## Computed values for crystals of space group P-3m1: minimum direct gap and effective electron mass

These are my LDA (VWN) results from FLEUR for 14 crystals of space group P-3m1, listing the minimum direct gap and effective electron mass of each. All geometries had been relaxed with rev-vdW-DF2 before I ran these calculations.

| crystal | minimum direct gap (eV) | electron mass (mₑ) |
|---|---|---|
| GeBi4Te7 | 0.356 | 0.105 |
| Ba2Bi2Se5 | 0.412 | 0.209 |
| Sr2Bi2Se5 | 0.526 | 0.178 |
| Ca2Bi2Se5 | 0.699 | 0.178 |
| Sc2Ge2Se5 | 0.721 | 0.224 |
| ZnCdSe2 | 0.780 | 0.096 |
| Sc2Ge2Te5 | 0.800 | 0.491 |
| Lu2Ge2O5 | 0.832 | 0.356 |
| Sc2Ge2S5 | 0.863 | 0.352 |
| Sc4GeTe7 | 0.958 | 0.596 |
| Sc2Ge2O5 | 0.999 | 0.628 |
| WMoO4 | 1.212 | 0.641 |
| ZrSnS4 | 1.396 | 0.465 |
| HfSnS4 | 1.454 | 0.429 |

- Of all the entries, WMoO4 comes out with the largest effective electron mass (0.641 mₑ), while the smallest effective electron mass belongs to ZnCdSe2 (0.096 mₑ).
- The minimum direct gap and the effective electron mass follow each other fairly well: a larger minimum direct gap mostly means a larger effective electron mass, with some exceptions.
- One case that doesn't fit is ZnCdSe2 compared with Ba2Bi2Se5. The minimum direct gap of ZnCdSe2 is 0.780 eV and that of Ba2Bi2Se5 is 0.412 eV, but the effective electron mass of ZnCdSe2 (0.096 mₑ) is smaller than the 0.209 mₑ of Ba2Bi2Se5.
- The 5 crystals that contain selenium have a mean effective electron mass of 0.177 mₑ, the others one of 0.451 mₑ.